## Computed band gap, mean nearest-neighbour distance and energy above the bulk of single layers

This table gives the band gap, mean nearest-neighbour distance and energy above the bulk of 11 single layers. The values are results of calculations with rev-vdW-DF2 in VASP.

| crystal | band gap (eV) | mean nearest-neighbour distance (Å) | energy above the bulk (J/m²) |
|---|---|---|---|
| TiCrS4 | 0.000 | 2.358 | 0.416 |
| ZrHfTe2S2 | 0.000 | 2.656 | 0.348 |
| Zn3CdCl8 | 4.182 | 2.498 | 0.207 |
| Sb2TeSe2 | 0.715 | 2.922 | 0.375 |
| CdPbBr4 | 2.825 | 2.856 | 0.185 |
| ZnIn2S4 | 0.000 | 2.435 | 0.490 |
| CdSiTe2Se | 0.000 | 2.777 | 0.330 |
| Ta2PdS6 | 0.000 | 2.410 | 0.370 |
| TiAsI | 0.841 | 2.634 | 0.407 |
| MnCl2 | 1.533 | 2.531 | 0.207 |
| GeSnPCl | 1.122 | 2.520 | 0.280 |

On the whole, the band gap is smaller where the energy above the bulk is higher. This is a tendency, not a law. Compare TiAsI and CdSiTe2Se. The energy above the bulk of TiAsI is higher, at 0.407 J/m² against 0.330 J/m². Yet its band gap is larger: 0.841 eV against 0.000 eV. The 3 crystals that contain cadmium have a mean band gap of 2.336 eV. For the others, the mean is 0.526 eV.